## Calculated density of states near the Fermi level, substitution energy and change in volume per atom of magnesium-doped crystals

For 8 magnesium-doped crystals, we calculated density of states near the Fermi level, substitution energy and change in volume per atom with HSE06, using the unnamed code. The results are given in the following table.

```
crystal,crystal structure,defect,DOS within 0.4 eV of the Fermi level (states/eV per atom),substitution energy (eV),change in volume (%)
CoSi2,fluorite,"Mg-doped, cell of 24 atoms",0.299,1.643,2.2
MnB2,P6/mmm,"Mg-doped, cell of 24 atoms",0.128,0.689,2.0
WSi2,I4/mmm,"Mg-doped, cell of 48 atoms",0.169,3.651,0.8
ZrAg5,P4/mmm,"Mg-doped, cell of 24 atoms",0.456,-0.252,0.4
Pd5GeSn,P4/mmm,"Mg-doped, cell of 28 atoms",0.171,-0.087,-0.5
InPd3,I4/mmm,"Mg-doped, cell of 32 atoms",0.303,0.165,-0.5
InRh,CsCl type,"Mg-doped, cell of 32 atoms",0.323,-0.798,-0.6
CaNbPd6,P4/mmm,"Mg-doped, cell of 32 atoms",0.220,-0.011,-1.4
```

The change in volume per atom and the substitution energy tend to rise together: a larger change in volume per atom usually comes with a higher substitution energy. Not every pair follows the rule. For Mg-doped ZrAg5 the change in volume per atom is 0.4 % and for Mg-doped CaNbPd6 it is -1.4 %, yet the substitution energy of Mg-doped ZrAg5 (-0.252 eV) is lower than that of Mg-doped CaNbPd6 (-0.011 eV). Among these crystals, Mg-doped WSi2 has the highest substitution energy (3.651 eV), while Mg-doped InRh has the lowest (-0.798 eV).

Each defect is taken as neutral, and its energy is computed for atoms exchanged with the pure elements.